Crystals of four elements: calculated mean nearest-neighbour distance, density and formation energy

The following table contains calculated values of the mean nearest-neighbour distance, density and formation energy for 19 crystals of four elements. The calculations were performed in SevenNet 0.13.0 with SevenNet-0. It should be kept in mind that the mean atomic mass follows from the composition and was not calculated.

```
crystal       structure  mean nearest-neighbour distance (Å)  mean atomic mass (u)  density (g/cm³)  formation energy (eV/atom)
MgZnSi4O10         Amm2                                1.747                  22.6              3.8                      -2.426
Li2TaPO6            R-3                                1.802                  32.2              5.9                      -2.327
YTi2CuO6         Pmn2_1                                1.918                  34.4              4.9                      -2.757
Cu6AsPO8            P23                                1.835                  38.4              5.7                      -0.876
Sr3ZrTi2O9       P4/mmm                                2.147                  39.6              5.0                      -3.174
Ba2SrTi3O9         Cmmm                                2.160                  43.3              5.6                      -3.143
LaYMgO4            I4mm                                2.084                  45.2              5.7                      -3.141
LaLuAl2O6         I-42m                                2.003                  46.4              7.3                      -3.314
TiAl2Co2Ni        P-4m2                                2.398                  46.4              5.1                      -0.037
ZrHfSn2O8          P222                                2.049                  52.9              7.5                      -2.493
HfTiCd2O6          I4/m                                2.064                  54.7              7.4                      -2.345
Li2AgAuO2          Fmmm                                2.033                  58.5              7.0                      -1.034
NaLaHf2O6          Amm2                                2.154                  61.5              7.3                      -3.292
HfTiCN            I-4m2                                2.188                  63.1              9.4                      -1.401
ZrSnPb2O6          P4mm                                2.171                  72.0              8.1                      -1.949
Co3Pt2Si3Ge2       P3m1                                2.367                  79.6              8.7                      -0.077
Ti4NiPt3Ge4       P-43m                                2.508                  93.8              9.0                      -0.837
HfVMnOs           F-43m                                2.687                 118.7             13.2                      -0.284
Pb4Te2SeS          Pmmm                                3.157                 149.4              7.7                      -0.453
```

The mean nearest-neighbour distance ranges from 1.747 Å for MgZnSi4O10 to 3.157 Å for Pb4Te2SeS. In general, crystals with a higher mean atomic mass also have a larger mean nearest-neighbour distance, although the relation is not strict. One exception is Li2AgAuO2, compared with Ba2SrTi3O9. Although the mean atomic mass of Li2AgAuO2 is higher (58.5 u against 43.3 u), its mean nearest-neighbour distance (2.033 Å) is smaller than that of Ba2SrTi3O9 (2.160 Å). Another case of this kind is found in NaLaHf2O6 and TiAl2Co2Ni. The mean atomic mass of NaLaHf2O6, 61.5 u, is higher than that of TiAl2Co2Ni, 46.4 u. Nevertheless, the mean nearest-neighbour distance of NaLaHf2O6 (2.154 Å) is smaller than that of TiAl2Co2Ni (2.398 Å).